This table holds calculated effective hole mass and band gap for 15 crystals that contain phosphorus. The calculations used mBJ and were run in VASP. Before these calculations, I relaxed the crystal structures with PBEsol. The mean atomic mass in the table is not a result of the calculations. It follows from the formula of each crystal.

```
crystal         structure  hole mass (mₑ)  band gap (eV)  mean atomic mass (u)
Sc2AsPO8            I-4m2            4.03           5.30                 26.98
InPN2O                 Cm            2.95           3.48                 37.96
LiZnPS4               I-4            1.19           3.64                 33.08
Ca12AsP3N4             Pm            0.58           1.90                 35.24
PbPTe3             P2_1/c            0.44           0.77                124.19
Al2AsP               P3m1            0.40           2.37                 39.96
Al3InAs2P2           Pmm2            0.35           1.85                 50.94
Al3As2P                Cm            0.34           2.16                 43.63
B3P2N                Imm2            0.33           1.48                 18.06
Mg6SbPN2           P4/mmm            0.32           1.88                 32.66
BeGeAsP        I2_12_12_1            0.26           1.29                 46.88
ZnBeGe2As2P2           C2            0.25           1.35                 53.93
InP           zinc blende            0.25           1.62                 72.90
In3SbP2             I-4m2            0.17           0.72                 88.03
In4Sb3P             P-43m            0.09           0.44                106.94
```

The band gap and the effective hole mass tend to move together in this set: crystals with a larger band gap usually have a larger effective hole mass. Against this trend, Mg6SbPN2 has an effective hole mass of 0.32 mₑ, which is smaller than the 0.44 mₑ of PbPTe3, although its band gap of 1.88 eV is larger than the 0.77 eV of PbPTe3. At the top of the effective hole mass range is Sc2AsPO8 with 4.03 mₑ, and at the bottom is In4Sb3P with 0.09 mₑ.